The table below lists the lattice parameter c, effective electron mass, band gap and effective hole mass of 6 crystals with the wurtzite structure, calculated with PBE in ABINIT 10.8.3.

```
crystal  c (Å)  electron mass (mₑ)  band gap (eV)  hole mass (mₑ)
SiGe      6.51                0.13            0.4           0.152
CdTe      7.67                0.06            0.6           0.166
GaP       6.40                0.18            1.3           0.242
BeS       5.67                0.43            3.7           0.586
SiC       5.07                0.36            2.3           0.713
BeO       4.40                0.58            7.5           1.044
```

In terms of band gap, BeO comes out on top with 7.5 eV, and SiGe at the bottom with 0.4 eV. Where a crystal has a larger band gap than another, its effective hole mass is in most cases larger as well. An exception is found for BeS and SiC: BeS has the larger band gap of the two (3.7 eV against 2.3 eV), yet its effective hole mass is smaller (0.586 mₑ against 0.713 mₑ).